## Lattice parameter a, density and band gap computed for crystals of space group I-42d

For 11 crystals of space group I-42d we calculated the lattice parameter a, density and band gap with PBE+D3(BJ), using SIESTA 5.4.2, and the results are collected in the table below. The mean atomic mass is not a result of the calculations but follows directly from the formula.

| crystal | a (Å) | mean atomic mass (u) | density (g/cm³) | band gap (eV) |
|---|---|---|---|---|
| SiS2 | 5.2776 | 30.7 | 2.45 | 2.587 |
| LiBO2 | 4.2113 | 12.4 | 2.87 | 7.390 |
| SnS2 | 5.4651 | 60.9 | 3.83 | 1.511 |
| AlAgS2 | 5.7427 | 49.7 | 3.91 | 2.175 |
| CaGeN2 | 5.4807 | 35.2 | 4.41 | 2.636 |
| ZnSnP2 | 5.6658 | 61.5 | 4.47 | 0.901 |
| AgGaS2 | 5.7498 | 60.4 | 4.64 | 1.105 |
| AlCuSe2 | 5.6248 | 62.1 | 4.70 | 1.204 |
| AlAgSe2 | 6.0432 | 73.2 | 4.92 | 1.415 |
| ZnGeAs2 | 5.7330 | 72.0 | 5.13 | 0.000 |
| AlAgTe2 | 6.3814 | 97.5 | 5.30 | 1.354 |

There is a general tendency for the density to be lower where the band gap is larger. AlAgSe2 and ZnSnP2 go against this tendency: with a band gap of 1.415 eV, AlAgSe2 exceeds ZnSnP2 (0.901 eV) in this respect, yet its density, 4.92 g/cm³, is higher than that of ZnSnP2, 4.47 g/cm³. A similar band gap, 2.587 eV for SiS2 and 2.636 eV for CaGeN2, does not mean a similar density here: the values are 2.45 g/cm³ and 4.41 g/cm³.